**A comparison of transverse speed of sound, shear modulus and Grüneisen parameter across crystals of space group Pm-3m**

For this report I calculated the transverse speed of sound, shear modulus and Grüneisen parameter of 14 crystals of space group Pm-3m, using PBEsol in VASP, and the results are gathered in the table below.

| crystal | transverse speed of sound (km/s) | shear modulus (GPa) | Grüneisen parameter at 300 K |
|---|---|---|---|
| NaAg3Cl4 | 1.485 | 11 | 2.312 |
| Li8Se3S | 3.272 | 28 | 1.214 |
| Y3PbS4 | 2.729 | 43 | 2.037 |
| La3YSe4 | 2.298 | 34 | 1.795 |
| LaRh3B | 2.668 | 72 | 1.833 |
| Sc3InO | 3.675 | 70 | 1.596 |
| HfTi3N4 | 4.913 | 191 | 1.829 |
| Ba4Te3Se | 1.899 | 19 | 1.575 |
| K4Br3Cl | 1.806 | 9 | 1.658 |
| KNa3Br4 | 1.838 | 10 | 1.839 |
| YPb3S4 | 1.746 | 22 | 2.321 |
| Rb4BrCl3 | 1.627 | 8 | 1.645 |
| SrCa3S4 | 3.651 | 39 | 1.492 |
| Sc3PbB | 3.455 | 70 | 1.301 |

Broadly speaking, the shear modulus and the transverse speed of sound rise together, though there are some exceptions. LaRh3B goes against this. Its shear modulus is higher than that of SrCa3S4 (72 GPa against 39 GPa), yet its transverse speed of sound is lower (2.668 km/s against 3.651 km/s).